We report calculated elastic constant C44, lattice parameter a and density for 6 crystals of space group R-3m. Calculations used rVV10 in VASP 6.6.1.

| crystal | C44 (GPa) | a (Å) | density (g/cm³) |
|---|---|---|---|
| CoCl2 | 4.57 | 3.555 | 3.474 |
| MgSc2Se4 | 5.69 | 4.188 | 3.635 |
| CdI2 | 6.40 | 4.322 | 5.506 |
| CdCl2 | 7.87 | 3.900 | 4.010 |
| MgGa2Se4 | 10.08 | 3.971 | 4.508 |
| PbSb2Te2S2 | 22.50 | 4.254 | 6.062 |

A higher elastic constant C44 is mostly accompanied by a higher density. Compared with CdI2, CdCl2 has a higher elastic constant C44 (7.87 GPa against 6.40 GPa), while its density is lower (4.010 g/cm³ against 5.506 g/cm³).